Computed lattice parameter c, density and formation energy: crystals of space group I-42d that contain sulfur

Below are lattice parameter c, density and formation energy of 8 crystals of space group I-42d that contain sulfur, all computed with SevenNet-0 using SevenNet.

```
crystal,c (Å),density (g/cm³),formation energy (eV/atom)
MnCdS2,11.58,4.0,-0.610
InAgS2,11.49,4.7,-0.439
Ga2GeS,11.25,4.4,-0.309
CuInS2,11.24,4.6,-0.494
LiGaS2,10.49,2.9,-1.027
ZnBeS2,10.20,3.4,-0.937
GeS2,9.05,3.0,-0.324
SiS2,8.72,2.2,-0.637
```

Broadly, a crystal with a higher density also has a larger lattice parameter c. One case against the tendency is CuInS2 versus MnCdS2: density 4.6 g/cm³ against 4.0 g/cm³, but lattice parameter c 11.24 Å against 11.58 Å, so the lattice parameter c of CuInS2 is smaller. The lattice parameter c spans from 8.72 Å for SiS2 to 11.58 Å for MnCdS2.